# Calculated gap between filled and empty levels and change in volume per atom of niobium-doped crystals that contain nitrogen

For 6 niobium-doped crystals that contain nitrogen, the gap between filled and empty levels and change in volume per atom were calculated with r2SCAN. The calculations were run in the unnamed plane-wave code, and the results are collected in the table below.

```
crystal	crystal structure	defect	gap between filled and empty levels (eV)	change in volume (%)
InN	wurtzite	Nb-doped, cell of 36 atoms	0.000	0.62
Ge3N4	P31c	Nb-doped, cell of 28 atoms	0.032	2.92
Si3N4	P31c	Nb-doped, cell of 56 atoms	0.597	2.12
SiN2	Pa-3	Nb-doped, cell of 48 atoms	0.740	3.07
Si2N2O	Cmc2_1	Nb-doped, cell of 40 atoms	0.994	2.59
AlN	wurtzite	Nb-doped, cell of 48 atoms	1.504	1.53
```

The gap between filled and empty levels ranges from 0.000 eV for Nb-doped InN to 1.504 eV for Nb-doped AlN. The change in volume per atom does not follow the gap between filled and empty levels in any evident way.